Density of states near the Fermi level, mean nearest-neighbour distance and formation energy of crystals of space group I4/mmm that contain platinum

This table holds calculated values of density of states near the Fermi level, mean nearest-neighbour distance and formation energy for 8 crystals of space group I4/mmm that contain platinum. The calculations used PBEsol and were run in VASP. No calculation was needed for the mean atomic mass, which follows from the formula.

\begin{tabular}{lrrrr}
\hline
crystal & DOS within 0.2 eV of the Fermi level (states/eV per atom) & mean nearest-neighbour distance (Å) & mean atomic mass (u) & formation energy (eV/atom) \\
\hline
Pt4BC & 0.3 & 2.312 & 133.86 & 0.45 \\
Pt5Rh3 & 1.7 & 2.732 & 160.52 & -0.01 \\
VPt8 & 1.0 & 2.692 & 179.06 & -0.29 \\
V3Pt4 & 1.0 & 2.591 & 133.31 & -0.41 \\
Ni2PtSi6 & 0.3 & 2.363 & 53.44 & -0.45 \\
Nb3Pt4 & 0.6 & 2.714 & 151.29 & -0.60 \\
LaPt2B2C & 0.4 & 1.951 & 93.78 & -0.67 \\
LaPt2Si2 & 0.6 & 2.610 & 117.05 & -1.07 \\
\hline
\end{tabular}

As the density of states near the Fermi level grows, the mean nearest-neighbour distance tends to grow with it, though not in every case. An exception appears between V3Pt4 (density of states near the Fermi level 1.0 states/eV per atom, mean nearest-neighbour distance 2.591 Å) and Nb3Pt4 (density of states near the Fermi level 0.6 states/eV per atom, mean nearest-neighbour distance 2.714 Å). The density of states near the Fermi level is higher for V3Pt4, but its mean nearest-neighbour distance is smaller.